# Table of outward shift of the neighbours and defect formation energy for point defects in crystals that contain nickel

Each row of the table is one of 6 point defects in crystals that contain nickel. The columns give outward shift of the neighbours and defect formation energy, calculated with PBEsol and the program GPAW 26.7.0.

```
crystal	crystal structure	defect	mean outward shift of neighbours (Å)	defect formation energy (eV)
NiRuGe4	R-3m	Ge-on-Ni antisite, cell of 24 atoms	0.157	1.47
VNiSi	half-Heusler	V vacancy, cell of 23 atoms	0.067	0.33
CoNiSi4	R-3m	Co-on-Si antisite (10-fold site), cell of 24 atoms	-0.011	1.35
TiCoNiSi6	P3m1	Co-on-Si antisite (next to 3 Co, 6 Si and 1 Ti), cell of 36 atoms	-0.025	0.93
CoNiGe4	R-3m	Co vacancy, cell of 23 atoms	-0.032	1.54
Y2NiPdBi2	R3m	Ni-on-Pd antisite, cell of 24 atoms	-0.048	0.75
```

For the Co vacancy in CoNiGe4 the defect formation energy is 1.54 eV, the highest value in the table. For the V vacancy in VNiSi it is 0.33 eV, the lowest value. We look for a trend between the outward shift of the neighbours and the defect formation energy. This table shows none. Every defect in this exercise is neutral. The defect energies are taken relative to the pure elements.